**Record of basal-plane product of resistivity and mean free path, lattice parameter a and c-axis Drude plasma energy for crystals of the WC type**

For 10 crystals of the WC type, the basal-plane product of resistivity and mean free path, lattice parameter a and c-axis Drude plasma energy were calculated with PBEsol using the unnamed plane-wave code. The results are tabulated below.

| crystal | basal-plane product of resistivity and mean free path (×10⁻¹⁶ Ω m²) | a (Å) | c-axis Drude plasma energy (eV) |
|---|---|---|---|
| PtIr | 5.1 | 2.741 | 7.1 |
| NbP | 45.3 | 3.292 | 2.7 |
| PtTe | 17.9 | 4.018 | 7.0 |
| AlCu | 13.2 | 2.752 | 6.3 |
| MgRu | 6.6 | 2.802 | 5.0 |
| NbN | 51.0 | 2.935 | 1.4 |
| NbAs | 67.3 | 3.382 | 2.5 |
| LiPt | 7.2 | 2.718 | 3.4 |
| CuRu | 4.2 | 2.605 | 5.9 |
| TaAs | 79.5 | 3.371 | 2.3 |

- A larger lattice parameter a tended to go with a larger basal-plane product of resistivity and mean free path in this table.
- One case ran the other way: PtTe, with the larger lattice parameter a (4.018 Å against 2.935 Å for NbN), had a basal-plane product of resistivity and mean free path of 17.9 ×10⁻¹⁶ Ω m², smaller than the 51.0 ×10⁻¹⁶ Ω m² of NbN.
- The largest lattice parameter a in the table was found for PtTe, at 4.018 Å. The smallest lattice parameter a was that of CuRu, at 2.605 Å.